Listed below are 13 crystals that contain magnesium together with their density of states near the Fermi level, mean nearest-neighbour distance and band gap, as calculated with PBEsol in the unnamed code.

| crystal | structure | DOS within 0.2 eV of the Fermi level (states/eV per atom) | mean nearest-neighbour distance (Å) | band gap (eV) |
|---|---|---|---|---|
| Mg3S2 | R32 | 0.438 | 2.5456 | 0.0 |
| MgScGe | P6_3/mmc | 0.462 | 2.7634 | 0.0 |
| MgAu2Sn2Pb | R3m | 0.418 | 2.7978 | 0.0 |
| MgW | Cmmm | 0.531 | 2.6948 | 0.0 |
| SrMg3 | Fm-3m | 0.689 | 3.2981 | 0.0 |
| Mg3Sc | Cu3Au type | 0.903 | 3.1679 | 0.0 |
| TmMg3 | Cu3Au type | 2.926 | 3.3015 | 0.0 |
| Mg2AgPd | P4/mmm | 0.343 | 2.7578 | 0.0 |
| Mg2Ge | I4/mcm | 0.392 | 2.8377 | 0.0 |
| MgCuP | P6_3/mmc | 0.118 | 2.4455 | 0.0 |
| Ac4MgHgGe2 | R-3m | 0.966 | 3.3530 | 0.0 |
| Mg6AgSb | Amm2 | 0.371 | 2.9533 | 0.0 |
| La6MgZn | P4/mmm | 1.218 | 3.4427 | 0.0 |

- On the whole, the mean nearest-neighbour distance is larger in crystals whose density of states near the Fermi level is higher, although not in every case.
- Compare MgW with Mg6AgSb. Although MgW has the higher density of states near the Fermi level (0.531 states/eV per atom versus 0.371 states/eV per atom), its mean nearest-neighbour distance of 2.6948 Å is smaller than that of Mg6AgSb, which is 2.9533 Å.
- The mean nearest-neighbour distance is largest for La6MgZn (3.4427 Å) and smallest for MgCuP (2.4455 Å).